The table below lists the formation energy and mean nearest-neighbour distance of 9 crystals that contain copper, as calculated with r2SCAN in VASP.

| crystal | structure | formation energy (eV/atom) | mean nearest-neighbour distance (Å) |
|---|---|---|---|
| Co2CuPtO4 | P2/m | -1.0897 | 1.905 |
| CuAgSb2O4 | Pmn2_1 | -0.8680 | 2.031 |
| Ba2NiCu2Se2O2 | I4/mmm | -1.4890 | 2.370 |
| Cu2Ag4AsPSe8 | C2 | -0.1534 | 2.403 |
| LaInCu2Te2O2 | P4mm | -1.3691 | 2.458 |
| CdCu2SnSe4 | I-4 | -0.4494 | 2.467 |
| Cu2Pt | P2_1/m | -0.1402 | 2.568 |
| CoCuAu2Sn4 | P2/m | -0.0644 | 2.628 |
| InCuSn2 | P-6m2 | 0.0847 | 2.762 |

As a rule, though not without exceptions, the crystals with the larger mean nearest-neighbour distance are also those with the higher formation energy. One exception is Ba2NiCu2Se2O2, compared with Co2CuPtO4. Although the mean nearest-neighbour distance of Ba2NiCu2Se2O2 is larger (2.370 Å against 1.905 Å), its formation energy (-1.4890 eV/atom) is lower than that of Co2CuPtO4 (-1.0897 eV/atom).